### Reading a table of crystals of two elements: mean nearest-neighbour distance and Fermi velocity

We begin with a table of 8 crystals of two elements, giving the mean nearest-neighbour distance and Fermi velocity of each as calculated with PBE in the program CP2K 2026.2.

\begin{tabular}{lrrr}
\hline
crystal & structure & mean nearest-neighbour distance (Å) & mean Fermi velocity (×10⁵ m/s) \\
\hline
PtIr & R-3m & 2.7638 & 4.70 \\
VB & Cmcm & 2.0100 & 3.89 \\
SnBi & R-3m & 3.5105 & 11.48 \\
Cd3Pb & R-3m & 3.1514 & 10.12 \\
SnP & rock salt & 2.8141 & 13.63 \\
Ta2H & C2/m & 1.9319 & 5.41 \\
ZnAl & WC type & 2.8139 & 14.84 \\
TaAs & rock salt & 2.6323 & 6.25 \\
\hline
\end{tabular}

Crystals with a higher Fermi velocity tend, on the whole, to have a larger mean nearest-neighbour distance as well. Compare ZnAl with SnBi. The Fermi velocity of ZnAl is higher (14.84 ×10⁵ m/s against 11.48 ×10⁵ m/s), while its mean nearest-neighbour distance is smaller (2.8139 Å against 3.5105 Å). At one end of the range of mean nearest-neighbour distances stands SnBi, with 3.5105 Å. At the other end is Ta2H, with 1.9319 Å.